# Mean nearest-neighbour distance, formation energy and density computed for crystals of space group P4/nmm

For 9 crystals of space group P4/nmm, mean nearest-neighbour distance, formation energy and density were calculated with SevenNet-l3i5+D3(BJ) using SevenNet 0.13.0. The results are given below.

| crystal | mean nearest-neighbour distance (Å) | formation energy (eV/atom) | density (g/cm³) |
|---|---|---|---|
| RbTlO | 2.3750 | -0.864 | 5.3 |
| RbNaO | 2.3508 | -0.919 | 3.0 |
| Na2InH4O4F | 1.3665 | -1.496 | 2.8 |
| BaHgAsF | 2.7534 | -1.780 | 7.8 |
| BaCdAsF | 2.7350 | -1.915 | 6.1 |
| BaZnAsF | 2.6200 | -1.932 | 5.8 |
| BaMgAsF | 2.6676 | -2.102 | 4.6 |
| YIO | 2.6192 | -2.924 | 5.5 |
| YClO | 2.5001 | -3.197 | 4.6 |

In general, where the mean nearest-neighbour distance is larger, the density is higher too. Compare BaMgAsF (mean nearest-neighbour distance 2.6676 Å, density 4.6 g/cm³) with YIO (mean nearest-neighbour distance 2.6192 Å, density 5.5 g/cm³). Here the crystal with the larger mean nearest-neighbour distance has the lower density.